Calculated work function and density of states near the Fermi level are given for 10 films that contain carbon. The calculations used HSE06 and were run in the unnamed code. All calculations used geometries relaxed beforehand with r2SCAN.

```
crystal           crystal structure    film  work function (eV)  DOS within 0.2 eV of the Fermi level (states/eV per atom)
Ti4CO(110)                   I4_1md   7.4 Å                3.20                                                      0.637
Mo2C(10-10)                   P-31m  13.5 Å                4.47                                                      0.551
Ta2AlC(11-20)              P6_3/mmc   7.7 Å                3.74                                                      0.477
V3Al2WC2(11-20)                P3m1   5.8 Å                3.93                                                      0.416
TiV2C2(11-20)                  R-3m   8.8 Å                3.33                                                      0.372
Ta4NbC4(001)                   I4/m   4.4 Å                3.39                                                      0.371
Ti2GaC(10-10)              P6_3/mmc  13.2 Å                3.74                                                      0.358
Zr3NbC2N2(11-20)               R-3m   8.1 Å                2.83                                                      0.272
Zr2TaSiC4(11-20)               P3m1   5.1 Å                3.45                                                      0.228
Si5C3(11-20)                   P3m1   7.9 Å                4.94                                                      0.193
```

In these data the work function is not a useful indicator of the density of states near the Fermi level. The work function ranges from 2.83 eV for Zr3NbC2N2(11-20) to 4.94 eV for Si5C3(11-20).